# A look at crystals with the bcc structure through their density, density of states near the Fermi level, lattice parameter a and Fermi velocity

What follows is a table of 7 crystals with the bcc structure. For each, the density, density of states near the Fermi level, lattice parameter a and Fermi velocity come from calculations with LAK, carried out in VASP.

| crystal | density (g/cm³) | DOS within 0.2 eV of the Fermi level (states/eV per atom) | a (Å) | mean Fermi velocity (×10⁵ m/s) |
|---|---|---|---|---|
| K | 0.9 | 0.68 | 5.28 | 9.14 |
| Sr | 2.6 | 1.66 | 4.83 | 3.13 |
| Cr | 7.4 | 0.57 | 2.86 | 5.50 |
| Nb | 8.1 | 1.50 | 3.36 | 5.57 |
| Mo | 9.8 | 0.54 | 3.20 | 8.23 |
| Ru | 11.5 | 1.93 | 3.08 | 3.74 |
| Hf | 12.6 | 2.06 | 3.61 | 3.55 |

- On the whole, the density of states near the Fermi level and the Fermi velocity move in opposite directions: where the density of states near the Fermi level is higher, the Fermi velocity is usually lower.
- Compare K and Cr: the density of states near the Fermi level is higher for K (0.68 states/eV per atom, against 0.57 states/eV per atom), while the Fermi velocity is higher (9.14 ×10⁵ m/s, against 5.50 ×10⁵ m/s).
- Of all the crystals in the table, K has the highest Fermi velocity, at 9.14 ×10⁵ m/s, and Sr has the lowest, at 3.13 ×10⁵ m/s.